For 11 crystals that contain indium, I calculated band gaps with PBE0+D3(BJ) in the unnamed code, and the table collects them. Structures came from an earlier relaxation with PBE. The column for mean atomic mass doesn't depend on the calculations at all, only on the formula.

```
crystal,band gap (eV),mean atomic mass (u)
Zn2Al3InO8 (Cm),4.579,32
LiInSe2 (I-42d),3.101,70
In2O3 (C2/m),2.954,56
Sc2Ga3InN6 (Cm),2.884,41
KInSe2 (I-42d),2.881,78
Y2ScInN4 (I-4m2),2.480,49
In3AsP2 (P3m1),1.350,80
InCuSe2 (I-42d),1.238,84
Ga3InAs4 (R3m),1.054,78
Ga3InSb4 (R3m),0.632,101
In3Sb2As (P3m1),0.000,110
```

For In3Sb2As the band gap is 0.000 eV, the smallest in the set, whereas Zn2Al3InO8 reaches 4.579 eV, the largest. In general, a higher mean atomic mass goes with a smaller band gap in this table. Not every crystal follows the trend. For LiInSe2 the mean atomic mass is 70 u, higher than the 41 u of Sc2Ga3InN6, and still its band gap (3.101 eV) is larger than that of Sc2Ga3InN6 (2.884 eV).